**Calculated density, volume per atom and maximum atomic spin moment of crystals that contain zinc**

Listed are 10 crystals that contain zinc together with their density, volume per atom and maximum atomic spin moment. The numbers come from calculations with PBE, run in the unnamed code.

```
crystal,structure,density (g/cm³),volume per atom (Å³),max. spin moment of an atom (μB)
ZnCrAlS4,Imma,3.6,18.160,2.659
ZnCr2S4,spinel,3.9,18.042,2.687
MnZnSe2,R3m,4.7,24.667,4.221
MnZn4Se5,R3m,4.9,23.983,4.204
Mg2ZnCuO4,R3m,5.1,9.799,0.601
MnZn5O6,Cm,5.3,12.519,3.835
Zn5CuO6,Cm,5.5,12.259,0.567
HfZnCu2O4,P-3m1,6.9,13.086,0.072
MnZnPd4,P2_1/m,10.1,14.967,3.894
HfMnZn,Ama2,10.9,15.233,0.752
```

Of all entries, MnZnSe2 has the largest maximum atomic spin moment (4.221 μB) and HfZnCu2O4 has the smallest maximum atomic spin moment (0.072 μB). Looking down the table, you will see that a larger volume per atom mostly comes with a larger maximum atomic spin moment, although not in every case. The trend does not hold for MnZn5O6 compared with HfMnZn. Although MnZn5O6 has the larger maximum atomic spin moment, 3.835 μB against 0.752 μB, its volume per atom of 12.519 Å³ is smaller than the 15.233 Å³ of HfMnZn. Averaged over the 3 crystals that contain copper, the maximum atomic spin moment is 0.413 μB, compared with 3.179 μB for the rest.